Computed volume per atom, density and formation energy for crystals that contain carbon

The volume per atom, density and formation energy of 10 crystals that contain carbon were calculated with SCAN+rVV10 in VASP, and the results are collected in the following table.

<table>
<tr><th>crystal</th><th>structure</th><th>volume per atom (Å³)</th><th>density (g/cm³)</th><th>formation energy (eV/atom)</th></tr>
<tr><td>W4C3</td><td>Cmmm</td><td>11.084</td><td>16.509</td><td>0.157</td></tr>
<tr><td>Hf5NbC3</td><td>P31m</td><td>15.596</td><td>12.083</td><td>-0.708</td></tr>
<tr><td>Mo4C3</td><td>Cmmm</td><td>11.075</td><td>8.993</td><td>-0.006</td></tr>
<tr><td>Zr2Mo2C3N</td><td>R-3m</td><td>11.454</td><td>7.691</td><td>-0.537</td></tr>
<tr><td>Cd2HgC3N6</td><td>C2/m</td><td>13.347</td><td>5.656</td><td>0.119</td></tr>
<tr><td>SmB5C</td><td>P4mm</td><td>9.534</td><td>5.385</td><td>-0.337</td></tr>
<tr><td>Ti5NbC3</td><td>P31m</td><td>13.203</td><td>5.146</td><td>-0.718</td></tr>
<tr><td>Al2InSi3C3N3</td><td>P31m</td><td>10.981</td><td>4.172</td><td>-0.748</td></tr>
<tr><td>BaCN2</td><td>R-3m</td><td>20.130</td><td>3.658</td><td>-0.996</td></tr>
<tr><td>Al2CO</td><td>R-3m</td><td>9.807</td><td>3.470</td><td>-1.520</td></tr>
</table>

The density ranges from 3.470 g/cm³ for Al2CO to 16.509 g/cm³ for W4C3. Density and formation energy are positively correlated in this set: crystals whose density is higher mostly have a higher formation energy. Hf5NbC3 and Cd2HgC3N6 run counter to this tendency. With 12.083 g/cm³, Hf5NbC3 has a higher density than Cd2HgC3N6 with 5.656 g/cm³, but a lower formation energy: -0.708 eV/atom compared with 0.119 eV/atom.